Lattice parameter a and longitudinal speed of sound for a set of crystals with the half-Heusler structure

The table lists lattice parameter a and longitudinal speed of sound for 13 crystals with the half-Heusler structure, calculated with PET-MAD-S 1.6 in UPET 0.3.1. Mean atomic masses come from the chemical formulas, not from the calculations.

| crystal | a (Å) | longitudinal speed of sound (km/s) | mean atomic mass (u) |
|---|---|---|---|
| HfPdSn | 6.32 | 4.39 | 134.54 |
| LiScSn | 6.31 | 4.44 | 56.87 |
| MgAuSb | 6.48 | 3.61 | 114.35 |
| BaHF | 6.22 | 4.19 | 52.45 |
| LiAlSn | 6.42 | 5.15 | 50.88 |
| AlGaAu | 6.05 | 3.91 | 97.89 |
| ZrNF | 5.17 | 7.04 | 41.41 |
| ScAuSn | 6.46 | 4.14 | 120.21 |
| InAgAu | 6.44 | 2.77 | 139.89 |
| HfNF | 5.14 | 5.63 | 70.50 |
| YCdPd | 6.64 | 3.39 | 102.58 |
| YPdGe | 6.39 | 4.42 | 89.32 |
| HfRuTe | 6.27 | 4.39 | 135.72 |

A higher mean atomic mass generally goes with a lower longitudinal speed of sound here, though not in every case. Not every pair fits. Although the mean atomic mass of HfRuTe is higher than that of YCdPd (135.72 u, 102.58 u), its longitudinal speed of sound, 4.39 km/s, is higher than the 3.39 km/s of YCdPd. The highest longitudinal speed of sound belongs to ZrNF, at 7.04 km/s, and the lowest longitudinal speed of sound to InAgAu, at 2.77 km/s.